Calculated mean nearest-neighbour distance and density of crystals that contain ruthenium

For 14 crystals that contain ruthenium I have computed the mean nearest-neighbour distance and density with LDA, using SIESTA. The results are collected in the table below. I have included the mean atomic mass for reference. It is taken from the formula, not computed.

| crystal | mean nearest-neighbour distance (Å) | density (g/cm³) | mean atomic mass (u) |
|---|---|---|---|
| Ba3CaRu2Se9 (P-3m1) | 2.6688 | 5.9 | 91 |
| Hf3CoRu2B3 (Amm2) | 2.3255 | 12.7 | 92 |
| Ta2RuW (P4/mmm) | 2.7284 | 17.1 | 162 |
| NiRuSi4 (P4/mmm) | 2.3431 | 5.5 | 45 |
| Ca2TiRuO6 (Pmm2) | 2.0132 | 4.8 | 33 |
| TiNb4Ru5 (P4/mmm) | 2.6809 | 10.2 | 92 |
| TaRu2W (Pmmm) | 2.7077 | 15.9 | 142 |
| TiCo2RuSi8 (P4/mmm) | 2.3259 | 5.0 | 41 |
| NbRuO4 (Pmn2_1) | 1.9321 | 6.6 | 43 |
| Ir2Ru (Amm2) | 2.6581 | 19.7 | 162 |
| VRu (CsCl type) | 2.5606 | 9.8 | 76 |
| Ru3WO8 (Pmmm) | 1.9357 | 8.2 | 51 |
| RhRu (R-3m) | 2.6517 | 12.8 | 102 |
| NiAgRu2 (P4/mmm) | 2.5674 | 11.6 | 92 |

A higher mean atomic mass goes, in most cases, with a higher density. Consider Ba3CaRu2Se9 and Ru3WO8. The mean atomic mass is 91 u for Ba3CaRu2Se9 and 51 u for Ru3WO8, so Ba3CaRu2Se9 has the higher mean atomic mass. Its density, however, is lower: 5.9 g/cm³, as against 8.2 g/cm³. I attribute the lower density of Ba3CaRu2Se9 to the room its atoms take up alone: 25.79 Å³ per atom, against 10.37 Å³ in Ru3WO8. This outweighs the greater mean atomic mass of Ba3CaRu2Se9. The density ranges from 4.8 g/cm³ for Ca2TiRuO6 to 19.7 g/cm³ for Ir2Ru. With a mean atomic mass of 91 u, Ba3CaRu2Se9 is very close to Hf3CoRu2B3 at 92 u. The density, on the other hand, is 5.9 g/cm³ for Ba3CaRu2Se9 and 12.7 g/cm³ for Hf3CoRu2B3.